## Minimum direct gap and volume per atom for crystals of two elements

Here is what I got for 15 crystals of two elements. The table lists their minimum direct gap and volume per atom, all calculated with rVV10 in VASP.

```json
[
  {"crystal": "SnTe", "structure": "Pnma", "minimum direct gap (eV)": 0.48, "volume per atom (Å³)": 34.28},
  {"crystal": "SnS", "structure": "Pnma", "minimum direct gap (eV)": 1.05, "volume per atom (Å³)": 25.97},
  {"crystal": "AsS2", "structure": "C2/m", "minimum direct gap (eV)": 1.17, "volume per atom (Å³)": 22.29},
  {"crystal": "GeS", "structure": "Pnma", "minimum direct gap (eV)": 1.34, "volume per atom (Å³)": 22.15},
  {"crystal": "GaP", "structure": "wurtzite", "minimum direct gap (eV)": 1.19, "volume per atom (Å³)": 21.12},
  {"crystal": "PS2", "structure": "C2/m", "minimum direct gap (eV)": 1.27, "volume per atom (Å³)": 20.96},
  {"crystal": "ZnS", "structure": "wurtzite", "minimum direct gap (eV)": 1.81, "volume per atom (Å³)": 20.36},
  {"crystal": "PtS2", "structure": "P6_3mc", "minimum direct gap (eV)": 0.91, "volume per atom (Å³)": 19.83},
  {"crystal": "SnO", "structure": "P4/nmm", "minimum direct gap (eV)": 1.99, "volume per atom (Å³)": 18.70},
  {"crystal": "MoS2", "structure": "R3m", "minimum direct gap (eV)": 1.61, "volume per atom (Å³)": 18.42},
  {"crystal": "SeO2", "structure": "Aea2", "minimum direct gap (eV)": 1.72, "volume per atom (Å³)": 15.88},
  {"crystal": "WO2", "structure": "P6_3/mmc", "minimum direct gap (eV)": 1.44, "volume per atom (Å³)": 11.82},
  {"crystal": "Al4C3", "structure": "R-3m", "minimum direct gap (eV)": 2.14, "volume per atom (Å³)": 11.75},
  {"crystal": "HfO2", "structure": "Pca2_1", "minimum direct gap (eV)": 4.52, "volume per atom (Å³)": 11.41},
  {"crystal": "H5C7", "structure": "P2_1", "minimum direct gap (eV)": 2.66, "volume per atom (Å³)": 9.28}
]
```

- I get the largest minimum direct gap for HfO2, 4.52 eV, and the smallest minimum direct gap for SnTe, 0.48 eV.
- The volume per atom and the minimum direct gap run against each other fairly well: a larger volume per atom mostly means a smaller minimum direct gap, with some exceptions.
- One case that doesn't fit is GeS compared with PtS2. The volume per atom of GeS is 22.15 Å³ and that of PtS2 is 19.83 Å³, but the minimum direct gap of GeS (1.34 eV) is larger than the 0.91 eV of PtS2.
- The mean minimum direct gap is 2.42 eV among the 4 crystals that contain oxygen, against 1.42 eV among those that don't.